### Table: minimum direct gaps of crystals that contain sulfur

This table holds the calculated minimum direct gaps of 12 crystals that contain sulfur. The calculations were done in PySCF at the PBE level. The crystal structures had been relaxed with PBE+D3(BJ) before these calculations. The mean atomic mass in the table is not a calculated result. It follows directly from the formula.

```
crystal    structure  mean atomic mass (u)  minimum direct gap (eV)
MoS2             R3m                  53.4                     1.80
WSeS           P-3m1                  98.3                     1.76
WMoS4          P-6m2                  68.0                     1.55
W3MoS8         P-6m2                  75.3                     1.50
SnS2          P6_3mc                  60.9                     1.45
GaS             R-3m                  50.9                     1.41
W2TeS3        Pmc2_1                  98.6                     1.23
SnSeS           P3m1                  76.6                     1.15
ZrSn3SeS7       P3m1                  62.6                     1.03
Au2WS4         P-42m                 100.9                     0.97
ZrPtS4          P2/m                  69.1                     0.83
GeSn3SeS7       P3m1                  61.0                     0.77
```

In this table, the mean atomic mass and the minimum direct gap show no clear relation. Among the entries, 3 crystals contain molybdenum. Their minimum direct gap averages 1.62 eV, and that of the other crystals 1.18 eV. Compare WMoS4 and ZrPtS4: with a mean atomic mass of 68.0 u and 69.1 u, they are very close, yet the minimum direct gap is 1.55 eV for one and 0.83 eV for the other.